Calculated values of lattice parameter b, density and lattice parameter a for 9 crystals of space group Cm follow. Method: revPBE, program: GPAW.

| crystal | b (Å) | density (g/cm³) | a (Å) |
|---|---|---|---|
| AlIn3N4 | 3.47 | 6.010 | 12.77 |
| HfCd2SiO6 | 3.14 | 7.492 | 13.23 |
| Al8As7P | 4.06 | 3.391 | 13.45 |
| Al5Ga3As7P | 4.07 | 3.924 | 13.49 |
| Al2Ga6As7P | 4.08 | 4.448 | 13.52 |
| Ga8As7P | 4.09 | 4.793 | 13.55 |
| AlIn2AsP2 | 4.18 | 4.223 | 18.22 |
| AlGaIn4As2P4 | 4.18 | 4.432 | 18.24 |
| GaIn2AsP2 | 4.19 | 4.637 | 18.27 |

Of all entries, GaIn2AsP2 reaches the largest lattice parameter b (4.19 Å), while HfCd2SiO6 has the smallest (3.14 Å). Crystals with a larger lattice parameter a mostly have a larger lattice parameter b as well. HfCd2SiO6 and AlIn3N4 go against this: HfCd2SiO6 has the larger lattice parameter a (13.23 Å against 12.77 Å), yet its lattice parameter b is smaller, 3.14 Å against 3.47 Å. HfCd2SiO6 and Al8As7P have nearly the same lattice parameter a, 13.23 Å and 13.45 Å, but clearly different lattice parameters b, 3.14 Å and 4.06 Å. 5 entries contain gallium. Their lattice parameter b averages 4.12 Å, compared with 3.71 Å for the others. As is usual for revPBE, the volumes are likely slightly too large and the densities slightly too low. These results say nothing about whether each crystal can be made. Some exist only on paper so far.